The table lists the mean nearest-neighbour distance, elastic constant C33, elastic constant C11 and formation energy of 15 crystals of space group P3m1, calculated with AM05 in SIESTA.

```
crystal      mean nearest-neighbour distance (Å)  C33 (GPa)  C11 (GPa)  formation energy (eV/atom)
GaIn2Sb3                                  2.7558       85.4      77.50                     -0.1065
Cd2TeSe                                   2.6808       75.9      63.32                     -0.3912
Rb2Au6P2IBr                               2.6110        7.1      43.86                     -0.2092
RbAu3PBr                                  2.5879       13.3      47.73                     -0.2261
AlGaSbAs                                  2.5251      127.2     112.59                     -0.2309
Zn2TeSe                                   2.5195      112.4      93.62                     -0.4054
AlGaInAs3                                 2.4942      129.5     115.86                     -0.3069
Zn6Se5S                                   2.4122      126.7     106.37                     -0.6251
Zn2HgS3                                   2.3772      122.1     101.91                     -0.4908
CdCuS2                                    2.3336      120.7      82.16                     -0.2492
MgCdO2                                    2.0453      169.6     138.58                     -1.7547
WMoN2                                     1.9842      681.4     370.11                     -0.3458
MgZnO2                                    1.9809      142.7     205.07                     -2.0143
TiHgN2                                    1.9544      253.9     184.84                     -0.5152
ZnSiN2                                    1.7830      378.4     320.98                     -0.7286
```

With 681.4 GPa, WMoN2 has the highest elastic constant C33 of all entries, whereas the elastic constant C33 of Rb2Au6P2IBr, 7.1 GPa, is the lowest. A higher elastic constant C33 is, for most entries, accompanied by a higher elastic constant C11. One exception concerns CdCuS2 and Zn2TeSe. The elastic constant C33 is higher for CdCuS2 (120.7 GPa) than for Zn2TeSe (112.4 GPa), whereas the elastic constant C11 is lower for CdCuS2 (82.16 GPa) than for Zn2TeSe (93.62 GPa). Calculations such as these cannot establish that every crystal listed can be made. Some of them exist only on paper.